**Minimum direct gap and electron affinity across films with (11-20) faces**

Below you'll find minimum direct gap and electron affinity for 18 films with (11-20) faces. These are calculated values. I used VASP with PBEsol.

```
crystal              crystal structure                     film  minimum direct gap (eV)  electron affinity (eV)
Ga2InSbP2(11-20)                  P3m1                    6.1 Å                    0.208                    4.81
Mg5Si5Bi2As8(11-20)                  –  10 Å, Bi at the surface                    0.300                    4.20
Al3As2P(11-20)                    P3m1                    5.9 Å                    0.375                    5.18
ZnCdO2(11-20)                     P3m1                   16.8 Å                    0.406                    5.24
Cd3Se2S(11-20)                   P-3m1                    3.9 Å                    0.912                    4.33
HgCdTe2(11-20)                     R3m                    6.9 Å                    1.033                    4.02
AlSb(11-20)                   wurtzite                    8.7 Å                    1.223                    3.86
Zn2Cd2Te3S(11-20)                    –    9 Å, S at the surface                    1.393                    4.05
NaBiSe2(11-20)                     R3m                    4.9 Å                    1.457                    3.96
GaAlP2(11-20)                        –    8 Å, P at the surface                    1.623                    4.37
Zn5Te3S2(11-20)                    R3m                    6.1 Å                    1.915                    3.76
SiSn(11-20)                       P3m1          4.2 Å, H-capped                    1.927                    3.08
MgZnO2(11-20)                      R3m                    9.7 Å                    1.956                    3.69
MgZn3HgS5(11-20)                   R3m                    5.8 Å                    2.050                    3.83
HfCdO3(11-20)                      R3c                    5.5 Å                    2.071                    3.93
SnC(11-20)                    wurtzite          7.1 Å, H-capped                    2.589                    2.17
LaLuY2O6(11-20)                   P3m1                    3.7 Å                    2.974                    1.71
La2ScAlO6(11-20)                   R-3                    5.6 Å                    3.941                    2.06
```

ZnCdO2(11-20) has the largest electron affinity, at 5.24 eV. LaLuY2O6(11-20) has the smallest, at 1.71 eV. Crystals with a larger minimum direct gap mostly have a smaller electron affinity. It's a tendency, not a rule. The trend breaks for GaAlP2(11-20) and HgCdTe2(11-20). Their minimum direct gaps are 1.623 eV and 1.033 eV, their electron affinities 4.37 eV and 4.02 eV. So GaAlP2(11-20) has the larger minimum direct gap but a larger electron affinity.